# A table of electron affinity and band gap for films with (110) faces

All the values in the table below come from calculations, not measurements: PBEsol in ABINIT was used to work out the electron affinity and band gap of 9 films with (110) faces. These calculations start from crystal structures that had been relaxed with another method, namely PBE.

\begin{tabular}{lrrrr}
\hline
crystal & crystal structure & film & electron affinity (eV) & band gap (eV) \\
\hline
KCl(110) & – & 8 Å, K at the surface & 1.41 & 4.13 \\
KNa2Cl3(110) & – & 8 Å, Na at the surface & 2.63 & 3.41 \\
GaP(110) & zinc blende & 7.8 Å & 4.18 & 1.22 \\
HgTe(110) & – & 7 Å, Te at the surface & 4.32 & 0.69 \\
SiS2(110) & – & 14 Å, S at the surface & 4.34 & 2.43 \\
AlP(110) & zinc blende & 17.5 Å & 4.63 & 1.08 \\
Hg3TeSe2(110) & – & 7 Å, Se at the surface & 4.95 & 0.47 \\
BP(110) & zinc blende & 9.6 Å & 5.17 & 0.42 \\
Hg3TeS2(110) & – & 7 Å, S at the surface & 5.32 & 0.32 \\
\hline
\end{tabular}

- The band gap ranges from 0.32 eV for Hg3TeS2(110) up to 4.13 eV for KCl(110).
- The band gap and the electron affinity tend to move in opposite directions in this table, although not without exception.
- Not every pair follows this. The electron affinity of SiS2(110) (4.34 eV) is larger than that of GaP(110) (4.18 eV), even though SiS2(110) has a larger band gap, 2.43 eV against 1.22 eV.